Surface energy, ionisation energy and band gap for films that contain antimony

Calculated values (r2SCAN, VASP) of the surface energy, ionisation energy and band gap are listed for 7 films that contain antimony.

```json
[
  {"crystal": "PbSbS2Br(100)", "crystal structure": "C2/m", "film": "6.8 Å", "surface energy (J/m²)": 0.27, "ionisation energy (eV)": 5.37, "band gap (eV)": 0.567},
  {"crystal": "InSb(10-10)", "crystal structure": "wurtzite", "film": "8.0 Å", "surface energy (J/m²)": 0.37, "ionisation energy (eV)": 4.80, "band gap (eV)": 0.951},
  {"crystal": "In5Sb2P3(11-20)", "crystal structure": "R3m", "film": "8.7 Å", "surface energy (J/m²)": 0.48, "ionisation energy (eV)": 5.12, "band gap (eV)": 1.294},
  {"crystal": "AlIn4Sb5(010)", "crystal structure": "Cm", "film": "6.9 Å", "surface energy (J/m²)": 0.50, "ionisation energy (eV)": 4.88, "band gap (eV)": 0.426},
  {"crystal": "AlGa2InSb4(11-20)", "crystal structure": "R3m", "film": "11.0 Å", "surface energy (J/m²)": 0.52, "ionisation energy (eV)": 4.81, "band gap (eV)": 0.801},
  {"crystal": "AlGa2Sb2As(100)", "crystal structure": "Imm2", "film": "8.6 Å", "surface energy (J/m²)": 0.62, "ionisation energy (eV)": 4.88, "band gap (eV)": 0.742},
  {"crystal": "Sb2O3(001)", "crystal structure": "Pccn", "film": "5.4 Å", "surface energy (J/m²)": 0.72, "ionisation energy (eV)": 6.08, "band gap (eV)": 0.817}
]
```

The highest surface energy belongs to Sb2O3(001), at 0.72 J/m². The lowest belongs to PbSbS2Br(100), at 0.27 J/m². There is no clear relation between the ionisation energy and the surface energy of these crystals.